**Table of density of states near the Fermi level and maximum atomic spin moment, point defects in crystals that contain chromium**

Calculated density of states near the Fermi level and maximum atomic spin moment for 10 point defects in crystals that contain chromium follow. Method: r2SCAN, program: VASP. Geometry came from a prior PBEsol relaxation.

```
crystal     crystal structure                                                            defect  DOS within 0.4 eV of the Fermi level (states/eV per atom)  max. spin moment of an atom (μB)
CrCS                   Pmn2_1                                      Cr vacancy, cell of 23 atoms                                                       0.43                             2.026
CrIr3              Cu3Au type                                        Pt-doped, cell of 32 atoms                                                       0.68                             2.427
TaCrC2                   R-3m                                                            25% Mn                                                       0.32                             2.692
CrW2MoN4                P-3m1                                       W vacancy, cell of 31 atoms                                                       0.38                             2.720
TaCr3Ag2S8               R-3m  Ag-on-S antisite (next to 1 Ag, 2 Cr and 1 Ta), cell of 28 atoms                                                       0.15                             3.046
Cr2CuSe4               spinel                                        Bi-doped, cell of 28 atoms                                                       0.26                             3.095
CrSb2                  I4/mcm                                      Sb vacancy, cell of 23 atoms                                                       0.57                             3.134
Cr4FeCuS8               F-43m                                                           12.5% P                                                       0.37                             3.277
MnCrAs                 P4/nmm                                        Mg-doped, cell of 24 atoms                                                       0.61                             3.574
MnCrSb2                  Pnnm                                                             25% V                                                       0.41                             3.577
```

Density of states near the Fermi level is highest for Pt-doped CrIr3, at 0.68 states/eV per atom, and lowest for the Ag-on-S antisite in TaCr3Ag2S8, at 0.15 states/eV per atom. Maximum atomic spin moment and density of states near the Fermi level show no clear relation in this table.